# Data set of substitution energy and maximum gap near the Fermi level for point defects in crystals that contain arsenic

Each row of the table is one of 7 point defects in crystals that contain arsenic, and the columns give the substitution energy and maximum gap near the Fermi level. All values come from calculations with r2SCAN+D3(BJ), run in the unnamed code.

| crystal | crystal structure | defect | substitution energy (eV) | max. gap near the Fermi level (eV) |
|---|---|---|---|---|
| As2S3 | P2_1/c | Te-doped, cell of 40 atoms | 0.473 | 2.0 |
| Al5As2P3 | I-4m2 | Si-doped, cell of 50 atoms | 2.005 | 1.8 |
| Al4As3P | Amm2 | Hg-doped, cell of 64 atoms | 2.421 | 1.5 |
| GaB5As6 | Cm | Se-doped, cell of 36 atoms | 1.683 | 0.4 |
| SbAs3Te6 | P2_1/m | P-doped, cell of 40 atoms | 0.420 | 0.4 |
| GaInAs2 | R3m | Cd-doped, cell of 28 atoms | 0.931 | 0.3 |
| InAs | zinc blende | B-doped, cell of 32 atoms | 1.889 | 0.2 |

The substitution energy does not follow the maximum gap near the Fermi level in any clear way here. The maximum gap near the Fermi level ranges from 0.2 eV for B-doped InAs to 2.0 eV for Te-doped As2S3.

Defect energies are given for neutral defects, with atoms exchanged with the pure elements.